# Band gaps of crystals that contain chlorine

Calculated band gaps are given for 9 crystals that contain chlorine. The calculations were done with G0W0@PBE in VASP 6.6.1. The crystal structures were relaxed beforehand with rev-vdW-DF2. This is a different method. No calculation gives the mean atomic mass. It is read from the formula.

| crystal | structure | mean atomic mass (u) | band gap (eV) |
|---|---|---|---|
| In2ICl | Amm2 | 98.00 | 1.7 |
| InCl | Cmcm | 75.13 | 2.2 |
| ClF3 | Cmc2_1 | 23.11 | 6.2 |
| ZnPbNCl | P3m1 | 80.51 | 2.4 |
| LaTeCl | P6_3mc | 100.65 | 3.9 |
| TlCl | Cmcm | 119.91 | 3.7 |
| CoCl3 | P6_3/mcm | 41.32 | 1.8 |
| HgCl | I4/mmm | 118.02 | 3.7 |
| CoBr2Cl | Cmcm | 63.55 | 1.3 |

At the top of the range in band gap stands ClF3, with 6.2 eV. At the bottom stands CoBr2Cl, with 1.3 eV. For these crystals, the mean atomic mass cannot be told from the band gap. No clear relation is found.